**Calculated values of effective electron mass, density and minimum direct gap for crystals that contain arsenic**

We calculated the effective electron mass, density and minimum direct gap of 15 crystals that contain arsenic with rVV10 as implemented in the unnamed code, and the values are collected in the table.

| crystal | electron mass (mₑ) | density (g/cm³) | minimum direct gap (eV) |
|---|---|---|---|
| GaAsP2S6 (R3) | 1.3 | 2.85 | 1.3 |
| GeAs2Te2S2 (R3m) | 0.1 | 5.18 | 0.4 |
| Cd2AsPSe6 (R3) | 0.1 | 5.13 | 0.8 |
| PbAs2Te2O2 (R-3m) | 0.1 | 6.92 | 0.5 |
| As2H2C9S2Cl2 (P-1) | 2.4 | 2.43 | 0.9 |
| As4Te4SeS (P2/m) | 0.1 | 5.59 | 0.4 |
| ScPbAsBr2 (P-6m2) | 0.3 | 4.27 | 0.8 |
| As2TeH4C (P2_1/c) | 1.0 | 3.22 | 1.1 |
| B6AsN5 (R32) | 0.7 | 2.67 | 1.6 |
| Al2B2AsN3 (Pmm2) | 0.4 | 2.78 | 1.2 |
| AlB5As6 (P-62m) | 0.3 | 3.58 | 0.6 |
| Ga2B2AsN3 (Pmm2) | 0.4 | 3.90 | 1.1 |
| AsTeI (P3m1) | 0.9 | 5.55 | 1.0 |
| As3PS6 (Pm) | 0.3 | 3.37 | 0.5 |
| ScPbAsI2 (P-6m2) | 1.0 | 4.70 | 0.8 |

Of the crystals in the table, PbAs2Te2O2 had the highest density (6.92 g/cm³) and As2H2C9S2Cl2 the lowest density (2.43 g/cm³). In most cases, a larger minimum direct gap was accompanied by a lower density. The trend was broken by AsTeI and As3PS6: although the minimum direct gap was larger for AsTeI (1.0 eV) than for As3PS6 (0.5 eV), the density of AsTeI was higher, at 5.55 g/cm³ against 3.37 g/cm³. A mean density of 5.29 g/cm³ was found for the 5 crystals that contain tellurium, against 3.57 g/cm³ for the others.